# A table of defect formation energy and outward shift of the neighbours for point defects in crystals that contain silver

The table below lists the defect formation energy and outward shift of the neighbours of 6 point defects in crystals that contain silver, all calculated with PBEsol in VASP.

```
crystal     crystal structure                                                       defect  defect formation energy (eV)  mean outward shift of neighbours (Å)
TaAgO3                   R-3c                                 Ta vacancy, cell of 39 atoms                          12.7                                  0.17
MgZnAg6                P4/mmm                          Zn-on-Mg antisite, cell of 32 atoms                           0.6                                 −0.03
Cu2AgPd                P4/mmm                          Cu-on-Ag antisite, cell of 32 atoms                          −0.1                                 −0.05
Al3Ag                    Cmmm  Ag-on-Al antisite (next to 4 Ag and 8 Al), cell of 32 atoms                          −0.2                                  0.00
CaHfAg2Sn4             P4/mmm                          Ca-on-Sn antisite, cell of 32 atoms                          −0.3                                  0.04
Ta3Ag                   Pm-3n                          Ta-on-Ag antisite, cell of 32 atoms                          −1.9                                 −0.02
```

Sorting the crystals by outward shift of the neighbours leaves the defect formation energy scattered, so within this table the two are not clearly related. Of all the crystals in the table, the Ta vacancy in TaAgO3 has the highest defect formation energy, 12.7 eV, and the Ta-on-Ag antisite in Ta3Ag the lowest, −1.9 eV.

The defect energies are for neutral defects, with atoms exchanged with the pure elements.